# Films with (110) faces and their work function and mean nearest-neighbour distance

For 11 films with (110) faces we ran PBE calculations in GPAW 26.7.0. The table shows the resulting work function and mean nearest-neighbour distance.

```
crystal,crystal structure,film,work function (eV),mean nearest-neighbour distance (Å)
CoNiSi4(110),I4_1/amd,5.7 Å,4.887,2.32
Fe(110),–,"10 Å, Fe at the surface",4.827,2.45
TaMo(110),–,"9 Å, Mo at the surface",4.340,2.66
Ca(110),fcc,9.8 Å,2.832,3.86
NbP(110),I4_1md,3.5 Å,4.299,2.46
Al2CoNi(110),P4/mmm,8.2 Å,4.803,2.44
WMo(110),–,"9 Å, W at the surface",4.834,2.68
LuPtBi(110),half-Heusler,4.7 Å,3.600,2.72
AlFe(110),CsCl type,8.2 Å,4.567,2.51
ScVGe4(110),F222,6.6 Å,4.429,2.56
InTe(110),rock salt,11.1 Å,4.401,3.07
```

Ca(110) comes out on top in mean nearest-neighbour distance, at 3.86 Å, while CoNiSi4(110) sits at the bottom with 2.32 Å. If you compare pairs of crystals, the one with the larger mean nearest-neighbour distance mostly has the smaller work function. The tendency does not hold for WMo(110) and NbP(110). The mean nearest-neighbour distance of WMo(110) is 2.68 Å and that of NbP(110) is 2.46 Å, but the work function of WMo(110) (4.834 eV) is larger than that of NbP(110) (4.299 eV).